Below are 9 films with (100) faces with their surface energy, ionisation energy, band gap and electron affinity. Every value comes from a PBE calculation in CP2K 2026.2.

```
crystal,crystal structure,film,surface energy (J/m²),ionisation energy (eV),band gap (eV),electron affinity (eV)
MgZnO2(100),Pmn2_1,8.3 Å,1.2,5.8,2.062,3.7
ZrO2(100),P4_2/nmc,10.9 Å,1.0,6.0,3.503,2.5
GaIn2N3(100),I-4m2,3.4 Å,0.8,5.3,0.935,4.3
ScPO4(100),I-4,8.6 Å,0.8,6.8,2.528,4.3
Mg2ZnO3(100),C2/m,12.8 Å,0.8,5.2,2.354,2.9
TiSiO4(100),Cmmm,9.4 Å,0.8,7.6,0.543,7.0
GaIn2As2P(100),I-4m2,8.4 Å,0.5,5.0,0.902,4.1
RbO(100),Immm,12.5 Å,0.4,1.9,0.814,1.1
NbVO5(100),Pmn2_1,7.4 Å,0.4,7.0,2.009,5.0
```

In general, the ionisation energy is higher where the electron affinity is larger, though not in every case. GaIn2As2P(100) and ZrO2(100) go against the tendency. With 4.1 eV against 2.5 eV, the electron affinity of GaIn2As2P(100) is larger, while its ionisation energy, 5.0 eV, is lower than that of ZrO2(100), 6.0 eV. TiSiO4(100) has the largest electron affinity in the table, 7.0 eV, and RbO(100) has the smallest, at 1.1 eV.